Listed below are the maximum atomic spin moments of 9 crystals of space group P3m1 that contain tin, as calculated using PBE and the GPAW 26.7.0 code. All structures used here were relaxed beforehand with PBEsol. The mean atomic mass is not a calculated quantity but follows directly from the chemical formula. The present calculations give no indication of whether every crystal considered can be synthesised. Some exist only as hypothetical structures.

```json
[
  {"crystal": "TiSi2SnC2", "max. spin moment of an atom (μB)": 0.18, "mean atomic mass (u)": 41.13},
  {"crystal": "Ti2Si3Sn2C3", "max. spin moment of an atom (μB)": 0.31, "mean atomic mass (u)": 45.34},
  {"crystal": "Fe6Si3Ge2Sn", "max. spin moment of an atom (μB)": 1.17, "mean atomic mass (u)": 56.94},
  {"crystal": "Fe6SiGe2Sn3", "max. spin moment of an atom (μB)": 1.45, "mean atomic mass (u)": 72.05},
  {"crystal": "MnSnSbN", "max. spin moment of an atom (μB)": 2.96, "mean atomic mass (u)": 77.35},
  {"crystal": "Co7Ag2Sn3", "max. spin moment of an atom (μB)": 1.64, "mean atomic mass (u)": 82.03},
  {"crystal": "Co7Au2Sn3", "max. spin moment of an atom (μB)": 1.62, "mean atomic mass (u)": 96.88},
  {"crystal": "Ti2Sn2Pb3C3", "max. spin moment of an atom (μB)": 1.01, "mean atomic mass (u)": 99.08},
  {"crystal": "MnSnBiN", "max. spin moment of an atom (μB)": 3.56, "mean atomic mass (u)": 99.16}
]
```

The maximum atomic spin moment tends to be larger where the mean atomic mass is higher, although the trend is not strict. An exception is Ti2Sn2Pb3C3: its mean atomic mass (99.08 u) is higher than that of MnSnSbN (77.35 u), yet its maximum atomic spin moment (1.01 μB) is smaller than that of MnSnSbN (2.96 μB). Those 3 crystals that contain titanium show a mean maximum atomic spin moment of 0.50 μB, whereas the others show 2.07 μB.